### Films that contain indium, surface energy, band gap, ionisation energy and electron affinity

I calculated the surface energy, band gap, ionisation energy and electron affinity of 6 films that contain indium with PBE, using VASP, and collected the results in the table below.

| crystal | crystal structure | film | surface energy (J/m²) | band gap (eV) | ionisation energy (eV) | electron affinity (eV) |
|---|---|---|---|---|---|---|
| Al2InBi2As(010) | Cm | 8.9 Å | 0.3 | 0.726 | 4.46 | 3.731 |
| InSb(110) | zinc blende | 9.4 Å | 0.3 | 0.703 | 4.57 | 3.871 |
| In2AsP(11-20) | P3m1 | 6.4 Å | 0.5 | 1.157 | 5.32 | 4.163 |
| LiInTe2(110) | I-42d | 6.9 Å | 0.3 | 1.660 | 5.47 | 3.814 |
| InAgS2(11-20) | R-3m | 3.8 Å | 0.1 | 2.717 | 6.42 | 3.701 |
| In2S3(0001) | R-3c | 8.9 Å | 0.0 | 1.790 | 6.84 | 5.047 |

- Of all the crystals here, InAgS2(11-20) has the largest band gap (2.717 eV) and InSb(110) the smallest band gap (0.703 eV).
- Crystals with a higher ionisation energy mostly have a larger band gap as well.
- Compare InSb(110) with Al2InBi2As(010). With 4.57 eV against 4.46 eV, InSb(110) has a higher ionisation energy, yet its band gap of 0.703 eV is smaller than the 0.726 eV of Al2InBi2As(010).